Computed minimum direct gap, density and lattice parameter a of crystals of space group P6_3mc

Below are the minimum direct gap, density and lattice parameter a of 7 crystals of space group P6_3mc. All values come from PBEsol+D3(BJ) calculations run in GPAW 26.7.0.

| crystal | minimum direct gap (eV) | density (g/cm³) | a (Å) |
|---|---|---|---|
| Al2SeS | 2.19 | 3.115 | 3.5987 |
| ZnS | 2.22 | 4.332 | 3.7504 |
| Ga2SeS | 1.19 | 4.747 | 3.6377 |
| Zn3SeS2 | 1.67 | 4.771 | 3.8089 |
| GaSe | 0.84 | 5.323 | 3.7211 |
| CsSnAs | 0.46 | 5.460 | 4.1268 |
| SnC | 1.00 | 6.978 | 3.5288 |

Ranked by minimum direct gap, the crystals largely fall in the reverse order in density, but the match is not exact. One exception is ZnS compared with Al2SeS. Its minimum direct gap of 2.22 eV exceeds the 2.19 eV of Al2SeS, while its density of 4.332 g/cm³ is higher than the 3.115 g/cm³ of Al2SeS. The largest and smallest values of minimum direct gap are found for ZnS (2.22 eV) and CsSnAs (0.46 eV) respectively. Averaged over the 4 crystals that contain sulfur, the minimum direct gap is 1.82 eV. For the rest of the table the mean is 0.77 eV.